# Computed lattice parameter a and density for crystals of the Cu3Au type

Below are calculated values for 17 crystals of the Cu3Au type. The table gives the lattice parameter a and density, computed with PBE in VASP. The formula alone gives the mean atomic mass. No calculation was needed for it.

| crystal | a (Å) | density (g/cm³) | mean atomic mass (u) |
|---|---|---|---|
| AuOs3 | 3.9173 | 21.2 | 192 |
| TaAg3 | 4.1649 | 11.6 | 126 |
| AgO3 | 3.4368 | 6.4 | 39 |
| Ga3O | 4.0257 | 5.8 | 56 |
| Hf3Co | 4.2382 | 13.0 | 149 |
| MgSe3 | 4.3974 | 5.2 | 65 |
| Ca3Ni | 4.8753 | 2.6 | 45 |
| CdGe3 | 4.3525 | 6.7 | 83 |
| NdP3 | 4.2202 | 5.2 | 59 |
| InW3 | 4.0851 | 16.2 | 167 |
| NiSe3 | 4.1985 | 6.6 | 74 |
| Pd3C | 3.7916 | 10.1 | 83 |
| Hf3Pd | 4.3222 | 13.2 | 160 |
| Tl3Pd | 4.6571 | 11.8 | 180 |
| Ba3Lu | 5.8901 | 4.8 | 147 |
| BaOs3 | 4.2284 | 15.6 | 177 |
| Co3F | 3.6026 | 7.0 | 49 |

AuOs3 has the highest density in the table, 21.2 g/cm³. Ca3Ni has the lowest, 2.6 g/cm³. Crystals with a higher mean atomic mass mostly have a higher density as well. An exception to the trend: Ba3Lu has a higher mean atomic mass than Co3F (147 u against 49 u), but a lower density (4.8 g/cm³ against 7.0 g/cm³). Ba3Lu is less dense than Co3F, although its atoms are heavier. They take up more room. The volume per atom is 51.09 Å³ for Ba3Lu and 11.69 Å³ for Co3F. Hf3Co and Ba3Lu have nearly the same mean atomic mass, 149 u and 147 u. Their densities differ clearly, with 13.0 g/cm³ against 4.8 g/cm³.